The density and volume per atom given here for 9 crystals that contain selenium are results of PBE calculations run in VASP 6.6.1. The mean atomic mass is not a result of the calculations but follows from the formula.

| crystal | structure | density (g/cm³) | volume per atom (Å³) | mean atomic mass (u) |
|---|---|---|---|---|
| Be3Se2S | I4/mmm | 3.058 | 19.6 | 36 |
| SnSe | NiAs type | 5.814 | 28.2 | 99 |
| Mg3SeO | P4mm | 2.507 | 22.2 | 34 |
| Ca2SiSe6 | Fm-3m | 4.484 | 23.9 | 65 |
| Mg3CdSe4 | P4/mmm | 4.759 | 21.9 | 63 |
| SnSe4 | P-43m | 5.373 | 26.9 | 87 |
| Sc2As3Se3 | P4/mmm | 3.402 | 33.6 | 69 |
| Sb2Se3 | Pmmm | 5.233 | 30.5 | 96 |
| Cd3TeSe2 | P6/mmm | 6.069 | 28.4 | 104 |

Of all entries, Sc2As3Se3 has the largest volume per atom (33.6 Å³) and Be3Se2S the smallest volume per atom (19.6 Å³). Crystals with a higher mean atomic mass tend to have a larger volume per atom. SnSe has a higher mean atomic mass than Sc2As3Se3, 99 u against 69 u. Its volume per atom is nevertheless smaller, 28.2 Å³ against 33.6 Å³.